## Computed formation energy, density of states near the Fermi level and maximum atomic spin moment across crystals of three elements

We ran LDA calculations in VASP for 7 crystals of three elements, and the table shows the resulting formation energy, density of states near the Fermi level and maximum atomic spin moment. The mean atomic mass column needs no calculation of its own, since the formula fixes it.

```
crystal            formation energy (eV/atom)  DOS within 0.2 eV of the Fermi level (states/eV per atom)  max. spin moment of an atom (μB)  mean atomic mass (u)
TiGaO3 (R3c)                          -2.6543                                                        0.6                               0.8                    33
Fe2SiO4 (I-42m)                       -1.8211                                                        0.7                               3.5                    29
Al2CoNi (P4/mmm)                      -0.6899                                                        0.6                               0.0                    43
Fe3CoB2 (Fmm2)                        -0.4101                                                        0.8                               1.6                    41
Al2Co3Ni3 (P-6m2)                     -0.3232                                                        1.4                               1.0                    51
LaCo3B (Pm-3m)                        -0.2404                                                        0.7                               0.3                    65
AlCo2Mo (Heusler)                     -0.2261                                                        1.2                               0.7                    60
```

At the upper end of the formation energy range is AlCo2Mo, with -0.2261 eV/atom. At the lower end is TiGaO3, with -2.6543 eV/atom. On the whole, mean atomic mass and formation energy rise together here: a higher mean atomic mass usually comes with a higher formation energy. One exception is TiGaO3. Its mean atomic mass is higher than that of Fe2SiO4 (33 u against 29 u), yet its formation energy is lower (-2.6543 eV/atom against -1.8211 eV/atom).